For 12 films that contain germanium, the electron affinity, minimum direct gap and ionisation energy were calculated with HSE06@PBE. The program used was GPAW. The table below shows the results. The structures used here are not relaxed with the same method. They were relaxed earlier with r2SCAN.

```
crystal         crystal structure              film  electron affinity (eV)  minimum direct gap (eV)  ionisation energy (eV)
Al2Ge2O7(001)                C2/c             9.1 Å                     3.9                    5.424                     9.3
SiGe5(100)                  I-4m2   4.0 Å, H-capped                     2.6                    2.732                     5.3
GeSnSeS(11-20)                R3m             6.0 Å                     4.0                    1.750                     5.3
Mg2Ge(111)           antifluorite            11.0 Å                     2.6                    1.349                     3.5
SiGeO4(001)               P-42_1m             5.6 Å                     4.5                    5.200                     9.4
SiGe4(100)                   C2/m  17.2 Å, H-capped                     3.4                    1.500                     4.7
SiGe(10-10)                P6_3mc  10.2 Å, H-capped                     3.4                    1.398                     4.7
Ge2SiN4(010)               P2_1/m             4.5 Å                     5.1                    1.818                     6.8
SiGe2(100)                   C2/m   5.9 Å, H-capped                     2.8                    2.113                     4.9
GeSnSe2(110)               Cmc2_1             4.2 Å                     4.0                    1.851                     5.7
Si3Ge(11-20)                  R3m   7.8 Å, H-capped                     3.2                    1.829                     5.0
CsGeBr2Cl(010)                 Cm            16.0 Å                     3.0                    3.045                     6.0
```

Crystals with a higher ionisation energy mostly have a larger minimum direct gap as well. This is a tendency, not a strict rule. Compare Ge2SiN4(010) and SiGe5(100). Ge2SiN4(010) has the higher ionisation energy, 6.8 eV against 5.3 eV. Its minimum direct gap, however, is smaller: 1.818 eV against 2.732 eV.

The tendency also fails for GeSnSeS(11-20) and SiGe2(100). GeSnSeS(11-20) has the higher ionisation energy of the two (5.3 eV and 4.9 eV), yet the minimum direct gap of GeSnSeS(11-20), 1.750 eV, is smaller than the 2.113 eV of SiGe2(100). Of all crystals in the table, Al2Ge2O7(001) has the largest minimum direct gap and Mg2Ge(111) the smallest.